**Calculated outward shift of the neighbours, defect formation energy and maximum shift of a host atom of point defects in crystals that contain gallium**

The table below lists the outward shift of the neighbours, defect formation energy and maximum shift of a host atom of 10 point defects in crystals that contain gallium, all calculated with PBEsol in the unnamed plane-wave code.

```
crystal      crystal structure                                                                             defect  mean outward shift of neighbours (Å)  defect formation energy (eV)  max. shift of a host atom (Å)
GaIn4P5                    R3m                                   In-on-P antisite (site 1 of 5), cell of 30 atoms                                   0.2                          2.73                           0.24
Ga2InB2Sb5                 R3m                                         Ga vacancy (site 2 of 2), cell of 29 atoms                                  −0.4                          0.90                           0.45
GaInS2                  Pmn2_1                                                       In vacancy, cell of 31 atoms                                   0.0                          3.19                           0.61
Ga3AlAs4                 P-4m2  Ga vacancy (site 2 of 2), +1% biaxial strain in the (001) plane, cell of 31 atoms                                  −0.2                          3.33                           0.24
Al2Ga3Sb4As               Imm2                        Ga-on-Al antisite (next to 2 As and 2 Sb), cell of 50 atoms                                   0.0                          0.12                           0.01
GaIn6P7                    R3m                                         In vacancy (site 2 of 6), cell of 41 atoms                                  −0.3                          4.11                           0.38
ZrTi2Ga4                I4/mmm                                                       Ti vacancy, cell of 27 atoms                                  −0.1                          2.28                           0.08
GaInCu2O4                P-3m1                                                       Ga vacancy, cell of 31 atoms                                   0.2                          6.39                           0.23
Mg2VGaP4                   I-4                                                 Ga-on-V antisite, cell of 32 atoms                                   0.1                          0.93                           0.17
GaPt5P                  P4/mmm                                 Ga-on-Pt antisite (11-fold site), cell of 28 atoms                                   0.2                          0.64                           0.29
```

Looking down the defect formation energy column, the values run from 0.12 eV for the Ga-on-Al antisite in Al2Ga3Sb4As up to 6.39 eV for the Ga vacancy in GaInCu2O4. Setting the maximum shift of a host atom against the defect formation energy, we find no consistent pattern in these crystals. Defect energies here refer to neutral defects, with atoms exchanged with the pure elements.